This entry lists 8 crystals of two elements together with their maximum zone-centre phonon frequency without LO shift and elastic constant C33, which I obtained from MACE-MPA-0 calculations in MACE 0.3.16.

| crystal | structure | max. phonon at Γ, no LO shift (cm⁻¹) | C33 (GPa) |
|---|---|---|---|
| Fe5Ni | P-3m1 | 204.77 | 231.3 |
| GeO2 | P3_221 | 850.60 | 102.8 |
| Ta6Co7 | R-3m | 283.34 | 368.4 |
| LiAg2 | P-62m | 311.28 | 115.9 |
| Si7Sn5 | P3m1 | 392.52 | 129.3 |
| SiO2 | I-42d | 1092.21 | 86.5 |
| PtRu9 | P-6m2 | 223.04 | 592.1 |
| TiV | I4_1/amd | 157.50 | 133.1 |

Of all entries, PtRu9 comes out with the highest elastic constant C33 (592.1 GPa), while SiO2 has the lowest (86.5 GPa). On the whole, the elastic constant C33 is lower where the maximum zone-centre phonon frequency without LO shift is higher. Compare Ta6Co7 with TiV: the first has the higher maximum zone-centre phonon frequency without LO shift (283.34 cm⁻¹ against 157.50 cm⁻¹) and still the higher elastic constant C33 (368.4 GPa against 133.1 GPa).